## Worked example with crystals of space group Cmmm: mean nearest-neighbour distance, product of resistivity and mean free path and Drude plasma energy

The table below lists the mean nearest-neighbour distance, product of resistivity and mean free path and Drude plasma energy of 9 crystals of space group Cmmm, all calculated with r2SCAN in the unnamed plane-wave code.

```
crystal   mean nearest-neighbour distance (Å)  resistivity × mean free path (×10⁻¹⁶ Ω m²)  Drude plasma energy (eV)
Nb3Ag                                   2.781                                         9.8                       5.6
AlMo                                    2.688                                         7.6                       7.1
In3Ni2Au                                2.662                                        12.3                       5.2
In3CoNi2                                2.583                                        13.0                       4.6
V5Al                                    2.515                                        10.4                       3.8
NiCu3                                   2.500                                         8.0                       6.1
Hf2NbN                                  2.199                                        15.8                       3.9
Hf2TaN                                  2.197                                        16.1                       4.1
Hf2TiN                                  2.178                                        15.1                       3.6
```

As a general pattern, the Drude plasma energy tends to be higher where the mean nearest-neighbour distance is larger. Some crystals may not follow it. Exceptions do occur, such as In3Ni2Au compared with NiCu3. With 2.662 Å against 2.500 Å, In3Ni2Au has the larger mean nearest-neighbour distance, but its Drude plasma energy (5.2 eV) is lower than that of NiCu3 (6.1 eV). Even with almost the same mean nearest-neighbour distance, 2.515 Å for V5Al and 2.500 Å for NiCu3, these two crystals differ clearly in Drude plasma energy, at 3.8 eV and 6.1 eV.